Maximum gap near the Fermi level and defect formation energy for point defects in crystals that contain antimony

Set: 17 point defects in crystals that contain antimony. Quantities: maximum gap near the Fermi level and defect formation energy. Source: r2SCAN calculations in VASP.

| crystal | crystal structure | defect | max. gap near the Fermi level (eV) | defect formation energy (eV) |
|---|---|---|---|---|
| Al4GaSb5 | Imm2 | Ga-on-Al antisite (site 1 of 2), cell of 30 atoms | 1.3 | 0.06 |
| Ga6Sb2AsP3 | C2 | P-on-Ga antisite (site 2 of 3), cell of 48 atoms | 0.5 | 2.35 |
| Ga4SbAsP2 | I-4 | Ga-on-As antisite, cell of 40 atoms | 0.8 | 2.18 |
| Ga3Sb2As | Imm2 | F interstitial, cell of 31 atoms | 0.3 | −2.03 |
| BiSbTe2Se | – | Te vacancy (site 3 of 4), sheet, cell of 19 atoms | 0.6 | 1.60 |
| RbGaSbH | P3m1 | Ga-on-Sb antisite, cell of 36 atoms | 0.6 | 1.61 |
| Al4GaSb2As3 | Imm2 | As-on-Al antisite (next to 2 As and 2 Sb), cell of 30 atoms | 0.7 | 2.10 |
| InAlSb2 | P-4m2 | Sb-on-Al antisite, cell of 32 atoms | 0.3 | 1.92 |
| Na2SrCdSb2 | Pmc2_1 | Cd-on-Sr antisite, cell of 24 atoms | 0.6 | 2.69 |
| Ga7Sb4As3 | Cm | F interstitial, cell of 29 atoms | 0.3 | −2.19 |
| Al3SbP2 | Cc | Sb-on-Al antisite (site 1 of 3), cell of 36 atoms | 0.6 | 2.82 |
| Al2In2Sb3As | Pm | Al-on-In antisite (site 4 of 4), cell of 32 atoms | 0.6 | −0.16 |
| In4SbP3 | P-43m | H interstitial, cell of 33 atoms | 0.4 | 1.45 |
| InSbSe3 | – | In vacancy, sheet, cell of 34 atoms | 1.1 | 4.02 |
| BiSb3Te3S3 | – | S-on-Te antisite (site 1 of 3), sheet, cell of 20 atoms | 1.0 | −0.14 |
| BiSbS3 | – | Sb-on-S antisite (next to 1 Bi and 2 Sb), sheet, cell of 20 atoms | 0.9 | 1.41 |
| Tl3SbS3 | R3m | Tl vacancy, cell of 27 atoms | 1.9 | 1.80 |

Split the table by whether the crystals contain sulfur. The 3 that do have a mean maximum gap near the Fermi level of 1.3 eV. The others have 0.6 eV. Sorting by defect formation energy does not sort the maximum gap near the Fermi level in any clear way.